We calculated the volume per atom and density of 10 crystals that contain nitrogen with PBE. The runs were done in VASP 6.6.1. The table below collects the results. The mean atomic mass follows from the composition. It is not an output of the calculations.

```
crystal  structure  volume per atom (Å³)  mean atomic mass (u)  density (g/cm³)
Ga2AsN        R-3m                  14.7                 57.09             6.46
ScGa3N2       P3m1                  15.6                 47.02             5.00
Tb2N        I4/mmm                  19.3                110.62             9.54
RbTl2N        Amm2                  36.2                127.06             5.83
Al3B2N        Cmmm                  12.5                 19.43             2.58
VAl3N4        Cmmm                   8.7                 23.49             4.50
Sc4SiN      P4/mmm                  17.2                 36.99             3.57
CaTi2N2       P3m1                  13.4                 32.77             4.07
Ga3AsN2       P3m1                  15.3                 52.02             5.65
NbAl2N3      P-3m1                  11.2                 31.48             4.67
```

In most cases, the crystals with a higher mean atomic mass also have a larger volume per atom. Ga2AsN and Sc4SiN form an exception. Ga2AsN leads in mean atomic mass, with 57.09 u against 36.99 u. Its volume per atom is smaller nonetheless, with 14.7 Å³ against 17.2 Å³. RbTl2N has the largest volume per atom in the table, at 36.2 Å³. VAl3N4 has the smallest, at 8.7 Å³.